# Density of states near the Fermi level, mean nearest-neighbour distance and density of crystals of space group Imm2

Below are 14 crystals of space group Imm2 with their density of states near the Fermi level, mean nearest-neighbour distance and density. All values were calculated with PBEsol using VASP.

```
crystal    DOS within 0.2 eV of the Fermi level (states/eV per atom)  mean nearest-neighbour distance (Å)  density (g/cm³)
HfNb3N4                                                          0.3                                 2.19            10.02
AlB4AsP4                                                         0.1                                 2.02             3.33
PdPtW                                                            0.6                                 2.71            18.17
HfTiW2Mo2                                                        0.5                                 2.77            12.64
RbLaCuO3                                                         0.2                                 2.10             6.11
Ru3Mo                                                            0.8                                 2.65            12.02
V4GeSnC4                                                         0.7                                 2.00             5.33
TiCrSi2                                                          0.5                                 2.47             4.94
Ti2VCN2                                                          0.5                                 2.07             5.63
SnC3                                                             0.2                                 1.68             6.14
NbCd2C2                                                          0.5                                 2.18             6.10
Bi3N5                                                            0.3                                 2.20             9.73
CoCu3                                                            0.8                                 2.43             9.35
BaCaNb2O6                                                        0.3                                 2.14             5.78
```

Mean nearest-neighbour distance ranges from 1.68 Å for SnC3 to 2.77 Å for HfTiW2Mo2. As a rule, a higher density goes with a larger mean nearest-neighbour distance, though not in every case. An exception: SnC3, with density 6.14 g/cm³, has a mean nearest-neighbour distance of 1.68 Å, while TiCrSi2, with density 4.94 g/cm³, has 2.47 Å. So SnC3 has the higher density, but its mean nearest-neighbour distance is smaller. SnC3 and NbCd2C2 have nearly the same density (6.14 g/cm³ and 6.10 g/cm³) but clearly different mean nearest-neighbour distance (1.68 Å and 2.18 Å).